For 9 crystals of space group Immm that contain bismuth, the lattice parameters b were calculated with PBE in CP2K. The results are given below. Mean atomic masses are taken from the chemical formulas, not from the calculations.

| crystal | mean atomic mass (u) | b (Å) |
|---|---|---|
| AgAuBi2 | 180.70 | 4.40 |
| InAgBi2 | 160.16 | 4.66 |
| CuAgBi2 | 147.34 | 4.30 |
| SnBi2Se3 | 128.93 | 6.15 |
| BiSbSe3 | 113.53 | 6.06 |
| SnBi2SeS2 | 113.29 | 6.02 |
| SnBi2S3 | 105.48 | 5.90 |
| Li9Bi2Sb | 50.18 | 6.71 |
| Li9BiSb2 | 42.91 | 6.65 |

As a rule, the mean atomic mass falls as the lattice parameter b rises, although individual crystals deviate. The tendency does not hold for SnBi2Se3 and SnBi2S3. Although SnBi2Se3 has a larger lattice parameter b (6.15 Å against 5.90 Å), its mean atomic mass is higher (128.93 u against 105.48 u). Across the table, Li9Bi2Sb is at the top end of the lattice parameter b range with 6.71 Å, and CuAgBi2 is at the bottom end with 4.30 Å. Of the crystals listed, 3 contain silver. Their mean lattice parameter b is 4.45 Å, while the others average 6.25 Å.